### The density, mean nearest-neighbour distance and formation energy of crystals that contain silicon

For this part of the work we calculated the density, mean nearest-neighbour distance and formation energy of 13 crystals that contain silicon, using PET-OMat-S as implemented in UPET 0.3.1, and the results are collected in the table below. Unlike the other columns, the mean atomic mass was not calculated but taken from the formula of each crystal.

| crystal | structure | density (g/cm³) | mean nearest-neighbour distance (Å) | mean atomic mass (u) | formation energy (eV/atom) |
|---|---|---|---|---|---|
| Hf3SiN4 | Pm-3m | 11.153 | 2.2592 | 77.45 | -1.21 |
| Ti3Co2Pt2Si | Pm | 9.876 | 2.4094 | 84.96 | -0.62 |
| Zr2HfWSi4 | Pm | 8.223 | 2.5693 | 82.14 | -0.64 |
| TiTaSiC | R3m | 8.210 | 2.2908 | 67.23 | -0.59 |
| Ti2TaPtSi4 | Pmmm | 8.070 | 2.5422 | 73.01 | -0.42 |
| CoNi7SiGe7 | Cm | 7.799 | 2.3442 | 62.89 | -0.31 |
| Ti3Co2PtSi2Ge | Amm2 | 7.734 | 2.4179 | 65.04 | -0.78 |
| NiPd2RuSi4 | Pm | 7.232 | 2.3891 | 60.62 | -0.54 |
| SiGe4PbN8 | C2/m | 6.962 | 1.9557 | 45.56 | 0.15 |
| Co2NiSi3 | P4/mmm | 6.630 | 2.4122 | 43.47 | -0.37 |
| Y2AlSi2Sn | C2/m | 4.942 | 2.7908 | 63.28 | -0.53 |
| Si5Ge2SnC4 | Pmm2 | 4.316 | 2.0667 | 37.70 | 0.28 |
| Ti3VSi8 | Amm2 | 4.129 | 2.4859 | 34.94 | -0.49 |

Of all the entries, Hf3SiN4 shows the highest density, namely 11.153 g/cm³, and Ti3VSi8 the lowest, namely 4.129 g/cm³. On the whole, crystals with a higher mean atomic mass also tend to have a higher density, although the trend is not without exceptions. Against this trend, Y2AlSi2Sn combines a higher mean atomic mass than NiPd2RuSi4 (63.28 u versus 60.62 u) with a density that is lower (4.942 g/cm³ versus 7.232 g/cm³). The comparison between Y2AlSi2Sn and NiPd2RuSi4 is decided by the space each atom occupies. The atoms of Y2AlSi2Sn are heavier, but with a volume per atom of 21.263 Å³ against 13.919 Å³ they are spread out enough that Y2AlSi2Sn ends up the less dense crystal, since density is the mean atomic mass divided by the volume per atom. Although the mean atomic mass of CoNi7SiGe7 (62.89 u) is very close to that of Y2AlSi2Sn (63.28 u), the two differ clearly in density, with 7.799 g/cm³ against 4.942 g/cm³.